### Computed elastic constant C44, elastic constant C12, elastic constant C11 and density for crystals of the CsCl type

We calculated the elastic constant C44, elastic constant C12, elastic constant C11 and density of 7 crystals of the CsCl type with rVV10 in the unnamed code. The results are collected in the table.

| crystal | C44 (GPa) | C12 (GPa) | C11 (GPa) | density (g/cm³) |
|---|---|---|---|---|
| MnAu | 60.3 | 103.71 | 127 | 12.415 |
| YIn | 45.4 | 53.52 | 67 | 6.301 |
| MgAu | 45.1 | 70.73 | 102 | 10.034 |
| ZnAu | 38.7 | 108.22 | 116 | 13.146 |
| YCu | 35.8 | 51.26 | 117 | 5.982 |
| CdAu | 35.6 | 90.33 | 90 | 12.947 |
| LiAu | 34.3 | 54.47 | 58 | 10.834 |

ZnAu shows the highest density in the table, 13.146 g/cm³, while YCu shows the lowest, 5.982 g/cm³. In general, the elastic constant C12 is higher where the density is higher. The tendency fails for CdAu and MnAu. Although CdAu has the higher density, 12.947 g/cm³ against 12.415 g/cm³, its elastic constant C12 of 90.33 GPa is lower than the 103.71 GPa of MnAu.